The table below lists the electron affinity, minimum direct gap and mean nearest-neighbour distance of 10 films with (100) faces that contain oxygen, calculated with PBE in Quantum ESPRESSO 7.5.

| crystal | crystal structure | film | electron affinity (eV) | minimum direct gap (eV) | mean nearest-neighbour distance (Å) |
|---|---|---|---|---|---|
| SiO2(100) | P4_12_12 | 12.7 Å | 4.5 | 2.42 | 1.59 |
| ZnSiO3(100) | C2/m | 5.9 Å | 4.1 | 3.03 | 1.73 |
| TaVO5(100) | Pmn2_1 | 7.5 Å | 4.8 | 2.04 | 1.75 |
| CdSiO3(100) | C2/m | 20.2 Å | 4.9 | 2.05 | 1.76 |
| AlGaO3(100) | C2/m | 20.9 Å | 4.2 | 2.76 | 1.85 |
| TiO2(100) | rutile | 9.3 Å | 5.2 | 2.44 | 1.85 |
| TaNbO5(100) | Pmn2_1 | 3.9 Å | 4.0 | 2.86 | 1.86 |
| TiSnO4(100) | I-4m2 | 5.8 Å | 4.3 | 2.32 | 1.93 |
| Sr2TiSnO6(100) | I4/m | 8.5 Å | 3.7 | 2.44 | 2.05 |
| SnO2(100) | rutile | 12.1 Å | 6.7 | 1.29 | 2.06 |

At 3.03 eV, the minimum direct gap of ZnSiO3(100) is the largest listed, whereas that of SnO2(100), at 1.29 eV, is the smallest. Crystals with a larger minimum direct gap tend to have a smaller electron affinity, though the trend is not strict. Compare TiO2(100) with TiSnO4(100). The former has the larger minimum direct gap, 2.44 eV against 2.32 eV, but its electron affinity is larger, 5.2 eV against 4.3 eV. A similar exception holds for ZnSiO3(100) compared with Sr2TiSnO6(100): with 3.03 eV against 2.44 eV, ZnSiO3(100) has the larger minimum direct gap, but its electron affinity is larger, at 4.1 eV as opposed to 3.7 eV for Sr2TiSnO6(100). Taking only the 3 crystals that contain tin, the minimum direct gap averages 2.02 eV, whereas the others average 2.51 eV.